Results for point defects in crystals that contain niobium, maximum shift of a host atom, defect formation energy and outward shift of the neighbours

Here are maximum shift of a host atom, defect formation energy and outward shift of the neighbours for 19 point defects in crystals that contain niobium. Every value was calculated with PBEsol, using VASP 6.6.1.

| crystal | crystal structure | defect | max. shift of a host atom (Å) | defect formation energy (eV) | mean outward shift of neighbours (Å) |
|---|---|---|---|---|---|
| TaNb3P4 | C2 | Nb-on-Ta antisite, cell of 32 atoms | 0.00 | −0.2 | 0.0 |
| TiTa2NbC4 | R3m | Nb-on-Ta antisite (site 1 of 2), cell of 32 atoms | 0.01 | 0.1 | 0.0 |
| TaNb3N4 | P-6m2 | Ta-on-Nb antisite (site 2 of 2), cell of 32 atoms | 0.01 | 0.2 | 0.0 |
| TiNbAlC | P-3m1 | Nb-on-Ti antisite, cell of 32 atoms | 0.03 | 0.2 | 0.0 |
| TaNbRu6 | P4/mmm | Nb-on-Ta antisite, cell of 32 atoms | 0.00 | 0.2 | 0.0 |
| TiNbCo4 | F-43m | Nb-on-Co antisite, cell of 24 atoms | 0.12 | 0.9 | 0.0 |
| TaNbCN | P6_3mc | C-on-N antisite, −0.8% biaxial strain in the (0001) plane, cell of 32 atoms | 0.02 | 1.4 | 0.0 |
| NbSiC2 | R3m | Si-on-C antisite (next to 3 Nb and 1 Si), cell of 28 atoms | 0.79 | 1.9 | 0.3 |
| Nb2AsC | P6_3/mmc | As vacancy, cell of 31 atoms | 0.04 | 2.5 | 0.0 |
| Nb3MoCN2 | I4mm | Nb vacancy (5-fold site), cell of 34 atoms | 0.10 | 2.9 | 0.0 |
| ScNbSi2O8 | I-4m2 | Nb-on-Si antisite (site 2 of 2), cell of 36 atoms | 0.18 | 3.3 | 0.2 |
| NbW3Mo3 | R3m | Mo vacancy (next to 3 Mo, 3 Nb and 2 W), cell of 27 atoms | 0.09 | 3.7 | 0.0 |
| LiNb2O4 | Pnnm | Nb vacancy, cell of 27 atoms | 1.76 | 4.0 | 0.1 |
| Ta2NbC3 | I4/mmm | Nb vacancy, cell of 29 atoms | 0.11 | 4.3 | 0.0 |
| TaNbP2 | Cm | P vacancy (site 2 of 6), cell of 35 atoms | 0.04 | 4.4 | 0.0 |
| TaNbVC3 | P3m1 | Nb vacancy, cell of 23 atoms | 0.12 | 4.9 | 0.0 |
| Ba3NbAlO7 | I4mm | O vacancy (site 5 of 5), cell of 23 atoms | 0.16 | 5.4 | 0.2 |
| Ti3NbO8 | P2/m | O vacancy (site 3 of 4), cell of 23 atoms | 0.44 | 5.5 | 0.3 |
| Ti3NbAl2C2 | P3m1 | Ti vacancy (site 2 of 3), cell of 31 atoms | 0.08 | 6.0 | 0.1 |

Averaged over the 4 crystals that contain oxygen, the maximum shift of a host atom is 0.64 Å, compared with 0.10 Å for the rest. Mostly, the crystals with a larger maximum shift of a host atom also show a larger outward shift of the neighbours. Against the tendency, the Nb-on-Co antisite in TiNbCo4 and the Ti vacancy in Ti3NbAl2C2 stand the other way round in outward shift of the neighbours: the Nb-on-Co antisite in TiNbCo4 has the larger maximum shift of a host atom (0.12 Å vs. 0.08 Å), but an outward shift of the neighbours of 0.0 Å, which is smaller than 0.1 Å. Defect energies are for the neutral state, taking the pure elements as the source and sink of atoms.